The mean nearest-neighbour distance, ionisation energy and electron affinity of films that contain arsenic from calculations

The table lists the mean nearest-neighbour distance, ionisation energy and electron affinity of 13 films that contain arsenic. We calculate all values with PBEsol in the unnamed code.

| crystal | crystal structure | film | mean nearest-neighbour distance (Å) | ionisation energy (eV) | electron affinity (eV) |
|---|---|---|---|---|---|
| LiMgAs(100) | P4/nmm | 7.9 Å | 2.5213 | 3.460 | 3.362 |
| Ga4BSb2As3(11-20) | R3m | 4.0 Å | 2.3397 | 5.085 | 3.840 |
| In3AsPN(11-20) | P3m1 | 4.0 Å | 2.2991 | 5.404 | 3.843 |
| In2SbAs(110) | I-42d | 8.9 Å | 2.6731 | 4.749 | 3.955 |
| GaInSbAs(11-20) | P3m1 | 10.7 Å | 2.5337 | 4.821 | 4.053 |
| AlAsN2O(010) | Cc | 5.8 Å | 1.7208 | 6.173 | 4.383 |
| CdGeAs2(110) | I-42d | 4.2 Å | 2.4156 | 5.357 | 4.384 |
| Al3InAs4(010) | Cm | 6.1 Å | 2.4600 | 5.395 | 4.468 |
| AlGaIn4As6(010) | Cm | 6.3 Å | 2.5378 | 4.885 | 4.514 |
| Ga2SbAs(11-20) | R3m | 6.3 Å | 2.5190 | 4.808 | 4.761 |
| Ga2AsP(110) | I-42d | 5.9 Å | 2.3651 | 5.184 | 4.975 |
| AlGa4InAs2P4(010) | Cm | 5.9 Å | 2.3798 | 5.286 | 5.147 |
| Al2GaAsP2(010) | Imm2 | 5.9 Å | 2.3665 | 5.418 | 5.173 |

Crystals with a higher ionisation energy tend to have a smaller mean nearest-neighbour distance. The trend breaks for Al3InAs4(010) and Ga4BSb2As3(11-20). Although the ionisation energy of Al3InAs4(010) is higher (5.395 eV, compared with 5.085 eV for Ga4BSb2As3(11-20)), the mean nearest-neighbour distance of Al3InAs4(010) is larger (2.4600 Å, compared with 2.3397 Å). AlAsN2O(010) has the highest ionisation energy in the table (6.173 eV), and LiMgAs(100) has the lowest ionisation energy (3.460 eV). For the ionisation energy, we find a mean of 5.431 eV among the 5 crystals that contain aluminium and a mean of 4.859 eV among the others.